# Computed defect formation energy and density of states near the Fermi level for hafnium vacancies

The defect formation energy and density of states near the Fermi level below are computed values. We got them with PBE in GPAW 26.7.0, for 11 hafnium vacancies.

```
crystal        crystal structure                                                                 defect  defect formation energy (eV)  DOS within 0.4 eV of the Fermi level (states/eV per atom)
HfTaC2                      R-3m                                           Hf vacancy, cell of 27 atoms                          5.97                                                      0.213
Hf6Ta2TeSe14S                  –                      Hf vacancy (site 3 of 4), sheet, cell of 23 atoms                          4.88                                                      0.280
ZrHfTiN3                    P3m1                                           Hf vacancy, cell of 23 atoms                          2.58                                                      0.316
ZrHf4C5                     R-3m                             Hf vacancy (site 1 of 2), cell of 29 atoms                          9.42                                                      0.324
HfTa2NbC3                    R3m                                           Hf vacancy, cell of 27 atoms                          5.31                                                      0.389
HfMoC                       Pnma                                           Hf vacancy, cell of 23 atoms                          4.12                                                      0.590
Hf10CuSn7                  P-31m                            Hf vacancy (14-fold site), cell of 35 atoms                          2.00                                                      0.606
HfTiN                     Pmn2_1                                           Hf vacancy, cell of 23 atoms                          3.41                                                      0.615
HfPd2                     I4/mmm  Hf vacancy, +2.4% biaxial strain in the (001) plane, cell of 26 atoms                          2.06                                                      0.622
BaHfFe2Si2                  P4mm                                           Hf vacancy, cell of 23 atoms                          2.16                                                      0.887
CaMg4Hf                    P-6m2                                           Hf vacancy, cell of 35 atoms                          0.52                                                      0.915
```

For the density of states near the Fermi level, the two ends are the Hf vacancy in CaMg4Hf at 0.915 states/eV per atom and the Hf vacancy in HfTaC2 at 0.213 states/eV per atom. The density of states near the Fermi level and the defect formation energy mostly pull in opposite directions. The crystals with the higher density of states near the Fermi level tend to have the lower defect formation energy. But look at the Hf vacancy in ZrHf4C5 and the Hf vacancy in Hf6Ta2TeSe14S. The Hf vacancy in ZrHf4C5 has the higher density of states near the Fermi level, 0.324 states/eV per atom against 0.280 states/eV per atom. Yet its defect formation energy is higher: 9.42 eV against 4.88 eV.

These are neutral defects. Any atom added or removed comes from or goes to the pure element.